Calculated band gaps across crystals of space group C2/c

We run the unnamed code with LDA on 9 crystals of space group C2/c and report their calculated band gaps in the table. The formula alone fixes the mean atomic mass, so the calculations do not affect it.

```
crystal    mean atomic mass (u)  band gap (eV)
P3N5                         20            3.5
OsO4                         51            3.2
Nb2O5                        38            2.6
SbO2                         51            2.4
SrC2                         37            1.9
CaC2                         21            1.6
V2O5                         26            1.3
CaFeSi2O6                    25            0.1
BeSe2                        56            0.0
```

Sorting by the mean atomic mass leaves the band gap without any clear pattern. Of all entries, P3N5 has the largest band gap, at 3.5 eV, and BeSe2 has the smallest, at 0.0 eV.